Results for crystals that contain sulfur: mean nearest-neighbour distance, formation energy and density

This table gives calculated values of the mean nearest-neighbour distance, formation energy and density for 7 crystals that contain sulfur. All values come from PBE calculations run in VASP 6.6.1.

| crystal | mean nearest-neighbour distance (Å) | formation energy (eV/atom) | density (g/cm³) |
|---|---|---|---|
| Ti3S2 (R32) | 2.4153 | -0.947 | 4.17 |
| MgCd4S5 (R3m) | 2.5368 | -0.788 | 4.12 |
| Cd4TeS3 (Amm2) | 2.6071 | -0.554 | 4.91 |
| BaHfSO2 (P4mm) | 2.2879 | -2.816 | 6.27 |
| Sc4S3O3 (P2/m) | 2.2606 | -2.406 | 3.36 |
| Hg8Te3Se2S3 (P4mm) | 2.7362 | 0.142 | 6.44 |
| TiSO (half-Heusler) | 2.3861 | -1.371 | 3.81 |

If you compare the formation energy and the mean nearest-neighbour distance column, you will see that a higher formation energy mostly goes with a larger mean nearest-neighbour distance. Sc4S3O3 and BaHfSO2 go against this tendency. The formation energy is -2.406 eV/atom for Sc4S3O3 and -2.816 eV/atom for BaHfSO2, so it is higher for Sc4S3O3, but the mean nearest-neighbour distance of Sc4S3O3 is smaller: 2.2606 Å compared with 2.2879 Å. The mean nearest-neighbour distance ranges from 2.2606 Å for Sc4S3O3 to 2.7362 Å for Hg8Te3Se2S3.